Table of density and formation energy for crystals of space group Amm2 that contain chlorine

For 12 crystals of space group Amm2 that contain chlorine, we report the density and formation energy as obtained from calculations with PBE+D3(BJ), run in VASP 6.6.1. The mean atomic mass in the table is not a result of the calculations but follows directly from the chemical formula.

| crystal | density (g/cm³) | mean atomic mass (u) | formation energy (eV/atom) |
|---|---|---|---|
| Ag2PH2Cl | 5.200 | 47 | 0.08 |
| AgSbPCl | 5.773 | 74 | -0.17 |
| Ir2Br5Cl | 6.205 | 102 | -0.42 |
| VInAs2Cl2 | 4.274 | 64 | -0.42 |
| VInP2Cl2 | 3.505 | 50 | -0.43 |
| Ru2Br5Cl | 5.209 | 80 | -0.53 |
| Ru2BrCl5 | 4.134 | 57 | -0.62 |
| Na2PH2Cl | 1.812 | 19 | -0.63 |
| Li2PH2Cl | 1.646 | 14 | -0.68 |
| Sb2Br5Cl | 4.118 | 85 | -0.81 |
| Bi4BrCl3O4 | 7.812 | 91 | -1.37 |
| Ti2I3Cl3 | 4.097 | 73 | -1.39 |

Looking at the density and the mean atomic mass side by side, the two tend to increase together: a higher density mostly comes with a higher mean atomic mass. Set against Ti2I3Cl3, Ag2PH2Cl breaks the pattern: with 5.200 g/cm³ its density is higher than the 4.097 g/cm³ of Ti2I3Cl3, but with 47 u its mean atomic mass is lower than the 73 u of Ti2I3Cl3. Even with heavier atoms, Ti2I3Cl3 ends up less dense than Ag2PH2Cl, because its volume per atom of 29.5 Å³ exceeds the 15.1 Å³ of Ag2PH2Cl by enough to compensate. Since density is simply mean atomic mass over volume per atom, nothing else is needed to explain this. The density is highest for Bi4BrCl3O4, with 7.812 g/cm³, and lowest for Li2PH2Cl, with 1.646 g/cm³. For the 3 crystals that contain hydrogen, the mean density comes to 2.886 g/cm³, against 5.014 g/cm³ for the other entries.